**Crystals that contain fluorine: calculated band gaps**

The band gaps of 7 crystals that contain fluorine are tabulated below. I obtained them from calculations with PBE0@PBE, carried out in GPAW 26.7.0. I did not relax the structures in this step. They had been relaxed with PBE+D3(BJ) beforehand. The column with the mean atomic mass comes from the formula alone.

| crystal | band gap (eV) | mean atomic mass (u) |
|---|---|---|
| TaSbF8 (P2/m) | 4.651 | 45.47 |
| TaAsF8 (Cmmm) | 5.038 | 40.79 |
| LiPNF (R3m) | 3.123 | 17.73 |
| GeF2 (Pnma) | 5.978 | 36.88 |
| TaPF8 (Cmmm) | 4.697 | 36.39 |
| LiAsNF (R3m) | 3.242 | 28.72 |
| SbPF10 (P-1) | 7.315 | 28.56 |

There is no consistent pattern linking mean atomic mass to band gap among these entries.